VASP 6.6.1 calculations at the PBEsol level provide the transverse speed of sound, maximum zone-centre phonon frequency without LO shift, minimum optical phonon frequency and elastic constant C13 listed here for 11 crystals of space group P3m1.

```json
[
  {"crystal": "HfNbMo2N4", "transverse speed of sound (km/s)": 3.8, "max. phonon at Γ, no LO shift (cm⁻¹)": 646.01, "min. optical phonon at Γ (cm⁻¹)": 79.1, "C13 (GPa)": 206.45},
  {"crystal": "Ga3As2P", "transverse speed of sound (km/s)": 3.1, "max. phonon at Γ, no LO shift (cm⁻¹)": 353.61, "min. optical phonon at Γ (cm⁻¹)": 55.6, "C13 (GPa)": 34.73},
  {"crystal": "MgHg2Te3", "transverse speed of sound (km/s)": 1.4, "max. phonon at Γ, no LO shift (cm⁻¹)": 247.00, "min. optical phonon at Γ (cm⁻¹)": 19.1, "C13 (GPa)": 26.71},
  {"crystal": "AlGa2As2N", "transverse speed of sound (km/s)": 2.8, "max. phonon at Γ, no LO shift (cm⁻¹)": 549.35, "min. optical phonon at Γ (cm⁻¹)": 53.9, "C13 (GPa)": 49.60},
  {"crystal": "Mg3Zn2CdS6", "transverse speed of sound (km/s)": 2.5, "max. phonon at Γ, no LO shift (cm⁻¹)": 402.93, "min. optical phonon at Γ (cm⁻¹)": 29.2, "C13 (GPa)": 43.79},
  {"crystal": "ZrHfAsC", "transverse speed of sound (km/s)": 2.2, "max. phonon at Γ, no LO shift (cm⁻¹)": 533.22, "min. optical phonon at Γ (cm⁻¹)": 147.0, "C13 (GPa)": 144.13},
  {"crystal": "MgZnHgTe3", "transverse speed of sound (km/s)": 1.6, "max. phonon at Γ, no LO shift (cm⁻¹)": 264.62, "min. optical phonon at Γ (cm⁻¹)": 20.4, "C13 (GPa)": 28.10},
  {"crystal": "MgHg2Te2S", "transverse speed of sound (km/s)": 1.4, "max. phonon at Γ, no LO shift (cm⁻¹)": 346.45, "min. optical phonon at Γ (cm⁻¹)": 18.0, "C13 (GPa)": 30.49},
  {"crystal": "Al2GaSb2P", "transverse speed of sound (km/s)": 2.8, "max. phonon at Γ, no LO shift (cm⁻¹)": 409.68, "min. optical phonon at Γ (cm⁻¹)": 41.9, "C13 (GPa)": 32.20},
  {"crystal": "Hf2TaC2N", "transverse speed of sound (km/s)": 3.8, "max. phonon at Γ, no LO shift (cm⁻¹)": 640.90, "min. optical phonon at Γ (cm⁻¹)": 95.6, "C13 (GPa)": 176.19},
  {"crystal": "AlGeP", "transverse speed of sound (km/s)": 3.7, "max. phonon at Γ, no LO shift (cm⁻¹)": 432.02, "min. optical phonon at Γ (cm⁻¹)": 68.3, "C13 (GPa)": 38.90}
]
```

The highest elastic constant C13 in the table belongs to HfNbMo2N4 (206.45 GPa), the lowest to MgHg2Te3 (26.71 GPa). As a rule, a higher maximum zone-centre phonon frequency without LO shift goes with a higher elastic constant C13 in this table, though not in every case. AlGa2As2N and ZrHfAsC go against this tendency. The maximum zone-centre phonon frequency without LO shift of AlGa2As2N is higher (549.35 cm⁻¹ against 533.22 cm⁻¹), but its elastic constant C13 is lower (49.60 GPa against 144.13 GPa). Averaged over the 3 crystals that contain hafnium, the elastic constant C13 is 175.59 GPa. For the rest it is 35.56 GPa. It remains open from these calculations whether each crystal can be made. Several of them exist only on paper.